Crystals of space group I4/mmm, calculated density of states near the Fermi level, degree of spin polarisation near the Fermi level and maximum atomic spin moment

The density of states near the Fermi level, degree of spin polarisation near the Fermi level and maximum atomic spin moment given here for 12 crystals of space group I4/mmm were calculated, with r2SCAN+rVV10 as the method and VASP as the code. We did not relax the structures with the same method: that step was done with PBEsol.

```
crystal,DOS within 0.2 eV of the Fermi level (states/eV per atom),degree of spin polarisation (%),max. spin moment of an atom (μB)
GdRu2Ge2,0.51,5,6.83
GdC2,0.26,10,6.76
GdNi2Si2,0.61,18,6.83
Ti3Co2Cu2,0.69,29,1.24
Co2Ir2Ru,0.99,30,1.95
Co2Cu2Ru,0.78,32,1.81
HfCo2Pt2,0.62,34,1.93
Fe4Ni,0.69,61,2.91
Co2NiCu,0.92,70,1.90
Nd2CuO4,0.43,81,2.58
Sr2RhO4,0.30,86,0.70
Ba2CuTeO6,0.06,100,0.68
```

As a rule, the maximum atomic spin moment tends to be smaller where the degree of spin polarisation near the Fermi level is higher. Against the tendency, the maximum atomic spin moment of Nd2CuO4 is larger than that of Ti3Co2Cu2 (2.58 μB against 1.24 μB), even though Nd2CuO4 has the higher degree of spin polarisation near the Fermi level (81 % against 29 %). The mean degree of spin polarisation near the Fermi level is 89 % among the 3 crystals that contain oxygen and 32 % among all others. The highest degree of spin polarisation near the Fermi level belongs to Ba2CuTeO6, at 100 %. The lowest belongs to GdRu2Ge2, at 5 %.